**A survey of crystals of space group R3c: computed mean nearest-neighbour distance and elastic constant C33**

The following table reports calculated values of the mean nearest-neighbour distance and elastic constant C33 for 9 crystals of space group R3c, obtained at the PET-OMat-S level in UPET 0.3.1.

| crystal | mean nearest-neighbour distance (Å) | C33 (GPa) |
|---|---|---|
| ZnSiO3 | 1.84 | 370.6 |
| MnGeO3 | 1.94 | 254.5 |
| LiTaO3 | 1.96 | 263.6 |
| TiIrO3 | 2.01 | 280.7 |
| VRuO3 | 2.03 | 257.9 |
| Au3PS3 | 2.25 | 37.1 |
| ZnSiS3 | 2.30 | 126.5 |
| GaInS3 | 2.44 | 103.3 |
| AlInS3 | 2.45 | 127.0 |

The highest elastic constant C33 in the set belongs to ZnSiO3 (370.6 GPa), and the lowest to Au3PS3 (37.1 GPa). On the whole, the elastic constant C33 and the mean nearest-neighbour distance move in opposite directions: where the elastic constant C33 is higher, the mean nearest-neighbour distance is usually smaller.

One departure from the trend concerns AlInS3 and Au3PS3. Although the elastic constant C33 of AlInS3 is higher, at 127.0 GPa compared with 37.1 GPa, its mean nearest-neighbour distance is larger, 2.45 Å against 2.25 Å. Averaged over the 4 crystals that contain sulfur, the elastic constant C33 is 98.5 GPa, while the other crystals average 285.5 GPa.